Band gap, formation energy and density in crystals that contain phosphorus

The table lists the band gap, formation energy and density of 6 crystals that contain phosphorus, all calculated with rMS-RPBEl in VASP.

\begin{tabular}{lrrrr}
\hline
crystal & structure & band gap (eV) & formation energy (eV/atom) & density (g/cm³) \\
\hline
MgP2O6 & C2/m & 5.4 & -2.060 & 2.83 \\
Ba2BiPO6 & Fm-3m & 2.6 & -1.961 & 7.30 \\
Al2BP3 & Imm2 & 1.2 & -0.432 & 2.48 \\
Ga2BP3 & Imm2 & 1.1 & -0.290 & 3.89 \\
In2BP3 & Imm2 & 0.6 & -0.057 & 4.50 \\
YP & CsCl type & 0.0 & -1.111 & 4.70 \\
\hline
\end{tabular}

Of all entries, MgP2O6 shows the largest band gap (5.4 eV), while YP shows the smallest band gap (0.0 eV). Crystals with a higher formation energy mostly have a smaller band gap. Compare Ga2BP3 and YP. The formation energy of Ga2BP3 is higher, -0.290 eV/atom against -1.111 eV/atom, but its band gap is larger: 1.1 eV against 0.0 eV.